Table of elastic constant C11, mean nearest-neighbour distance, shear modulus and elastic constant C12 for crystals of space group Pm-3m

Here are 6 crystals of space group Pm-3m with their elastic constant C11, mean nearest-neighbour distance, shear modulus and elastic constant C12. The values come from MACE-MPA-0 calculations run in MACE.

| crystal | C11 (GPa) | mean nearest-neighbour distance (Å) | shear modulus (GPa) | C12 (GPa) |
|---|---|---|---|---|
| Cr3InN | 203.22 | 2.1276 | 67.06 | 81.06 |
| Zr3HfN4 | 493.65 | 2.2951 | 125.00 | 140.72 |
| Cr3GaN | 351.94 | 2.0701 | 75.26 | 140.16 |
| Li3TlTe3 | 51.10 | 3.0326 | 10.45 | 18.53 |
| Cu3HgC | 192.08 | 2.1662 | 31.89 | 80.24 |
| Cr3AlN | 368.49 | 2.0761 | 71.16 | 141.89 |

On the whole, elastic constant C11 goes up with elastic constant C12: where the elastic constant C12 is higher, the elastic constant C11 tends to be higher too. Cr3AlN and Zr3HfN4 go against this. Cr3AlN has the higher elastic constant C12 of the two (141.89 GPa against 140.72 GPa), yet its elastic constant C11 is lower: 368.49 GPa against 493.65 GPa. Going down the group in Cr3AlN 141.89 GPa, Cr3GaN 140.16 GPa, Cr3InN 81.06 GPa, the elastic constant C12 falls at each step. Cr3AlN has the highest elastic constant C12 in the table at 141.89 GPa, and Li3TlTe3 the lowest at 18.53 GPa.